The table lists the work function and surface energy of 17 films with (110) faces, calculated with PBEsol in Quantum ESPRESSO.

| crystal | crystal structure | film | work function (eV) | surface energy (J/m²) |
|---|---|---|---|---|
| Fe(110) | bcc | 9.8 Å | 5.03 | 2.9 |
| CoNi(110) | P4/mmm | 8.6 Å | 4.88 | 2.8 |
| TiTaRu2(110) | Heusler | 8.8 Å | 4.65 | 2.5 |
| TaNb3(110) | Fm-3m | 9.3 Å | 4.68 | 2.4 |
| TaAl(110) | P4/mmm | 11.9 Å | 4.23 | 2.3 |
| CrN(110) | rock salt | 4.3 Å | 4.65 | 2.2 |
| TiCu2AgW(110) | I4mm | 5.7 Å | 4.33 | 2.2 |
| TiAlNiRu(110) | P4mm | 8.6 Å | 4.59 | 2.1 |
| Al2CuRu(110) | P4/mmm | 8.6 Å | 4.84 | 1.8 |
| NiCu3(110) | Pmmm | 4.1 Å | 5.06 | 1.8 |
| Al2CuRh(110) | P4/mmm | 6.3 Å | 4.76 | 1.6 |
| ScVGe4(110) | F222 | 8.7 Å | 4.11 | 1.4 |
| YNbPd(110) | I4mm | 4.6 Å | 3.09 | 1.3 |
| Ti2HgSn(110) | Pmmm | 7.3 Å | 4.28 | 1.3 |
| YSb(110) | rock salt | 6.5 Å | 3.96 | 1.2 |
| BaGe2(110) | I4_1/amd | 10.0 Å | 3.24 | 0.6 |
| SrCu2N2(110) | P2/m | 5.0 Å | 2.65 | 0.2 |

Across the table, surface energy and work function largely rise together. TiTaRu2(110) and NiCu3(110) do not follow this: TiTaRu2(110) has the higher surface energy (2.5 J/m² against 1.8 J/m²), but its work function is smaller (4.65 eV against 5.06 eV). Of the entries, 3 contain tantalum. Their mean surface energy is 2.4 J/m², compared with 1.7 J/m² for the remainder. In the table, SrCu2N2(110) has the lowest surface energy, 0.2 J/m², and Fe(110) the highest, 2.9 J/m².